All values of defect formation energy, gap between filled and empty levels, maximum shift of a host atom and outward shift of the neighbours in this table come from PBEsol calculations performed with VASP on 8 sulfur vacancies.

| crystal | crystal structure | defect | defect formation energy (eV) | gap between filled and empty levels (eV) | max. shift of a host atom (Å) | mean outward shift of neighbours (Å) |
|---|---|---|---|---|---|---|
| MgZnCd2S4 | P3m1 | S vacancy (next to 1 Cd and 3 Zn), cell of 31 atoms | 3.2 | 1.381 | 0.833 | −0.069 |
| ZnCu2GeS4 | I-42m | S vacancy, cell of 31 atoms | 2.1 | 0.509 | 0.717 | 0.307 |
| Cs4Au6S5 | P31m | S vacancy (3-fold site), cell of 29 atoms | 1.6 | 2.044 | 0.495 | −0.278 |
| SnS2 | Fd-3m | S vacancy, cell of 23 atoms | 1.6 | 0.383 | 0.484 | 0.076 |
| Na6LiAgS4 | C2/m | S vacancy (next to 1 Ag), cell of 23 atoms | 3.3 | 1.272 | 0.385 | −0.385 |
| Pt2SnSe3S3 | – | S vacancy (site 3 of 3), sheet, cell of 26 atoms | 2.2 | 0.400 | 0.157 | −0.003 |
| NiS | P4_2/mmc | S vacancy, cell of 31 atoms | 2.7 | 0.020 | 0.066 | −0.046 |
| La2SO2 | P-3m1 | S vacancy, cell of 29 atoms | 4.9 | 0.193 | 0.018 | −0.002 |

Moving to entries with a larger gap between filled and empty levels, one usually finds that the maximum shift of a host atom is larger as well. Compared with the S vacancy in MgZnCd2S4, the S vacancy in Cs4Au6S5 has a larger gap between filled and empty levels (2.044 eV vs. 1.381 eV) and still a smaller maximum shift of a host atom (0.495 Å vs. 0.833 Å), contrary to the trend. Of all entries, the S vacancy in La2SO2 has the smallest maximum shift of a host atom at 0.018 Å, whereas the S vacancy in MgZnCd2S4 reaches 0.833 Å, the largest maximum shift of a host atom listed.